We calculated the density, net spin moment per atom, lattice parameter c and Fermi velocity of 9 crystals of the NiAs type with r2SCAN, using VASP, and the results are collected in the table.

| crystal | density (g/cm³) | net moment per atom (μB) | c (Å) | mean Fermi velocity (×10⁵ m/s) |
|---|---|---|---|---|
| CoNi | 9.2 | 1.24 | 8.120 | 3.5 |
| CrAs | 6.2 | 1.52 | 5.960 | 4.0 |
| CoPt | 15.7 | 1.16 | 8.514 | 4.1 |
| MnP | 5.1 | 1.47 | 5.399 | 4.4 |
| CrSb | 6.8 | 1.55 | 6.086 | 4.5 |
| FeGe | 7.8 | 0.93 | 6.728 | 4.5 |
| MnAs | 6.2 | 1.82 | 5.711 | 5.6 |
| MnSb | 6.8 | 1.87 | 5.806 | 5.8 |
| MnBi | 9.0 | 1.98 | 6.095 | 7.0 |

On the whole, crystals with a higher Fermi velocity also have a larger net spin moment per atom, though the pattern is not without exceptions. The tendency does not always hold. For FeGe the Fermi velocity is 4.5 ×10⁵ m/s, for CrAs it is 4.0 ×10⁵ m/s. The net spin moment per atom of FeGe is 0.93 μB, which is smaller than the 1.52 μB of CrAs.

Of all the crystals listed, MnBi has the largest net spin moment per atom (1.98 μB) and FeGe the smallest (0.93 μB). The series MnP 1.47 μB, MnAs 1.82 μB, MnSb 1.87 μB, MnBi 1.98 μB replaces one element by the next one down its group, and the net spin moment per atom grows at every step. The 4 crystals that contain manganese have a mean net spin moment per atom of 1.79 μB, the others one of 1.28 μB.